# Crystals of space group I4mm that contain oxygen: density and band gap

In this section we turn to 15 crystals of space group I4mm that contain oxygen, whose density and band gap were calculated with PBE using SIESTA and are set out in the table below.

```
crystal      density (g/cm³)  band gap (eV)
WGeO5                  4.755          1.702
SrLaInO4               6.042          2.875
TiWO5                  4.154          0.645
ZrWO5                  4.216          1.286
SrLaAlO4               5.783          3.131
Ti2SnN2O               5.328          0.000
Sr3ZrHfO7              5.884          3.212
BaSrIrO4               7.618          0.000
BaZrCuO4               6.120          0.000
SrLaScO4               5.339          3.333
VWO5                   4.430          0.000
SrLi2TaNbO7            5.538          1.490
ZrHfPb3O7              8.921          1.997
Ba3ZrHfO7              6.733          3.130
TaNbO5                 4.360          1.186
```

As far as this set of crystals is concerned, the density gives no clear indication of the band gap. SrLaInO4 and BaZrCuO4 have nearly the same density, 6.042 g/cm³ and 6.120 g/cm³, but their band gaps differ clearly, at 2.875 eV and 0.000 eV. Among the 3 crystals that contain lanthanum, the band gap is 3.113 eV on average, while the remaining crystals give a mean of 1.221 eV.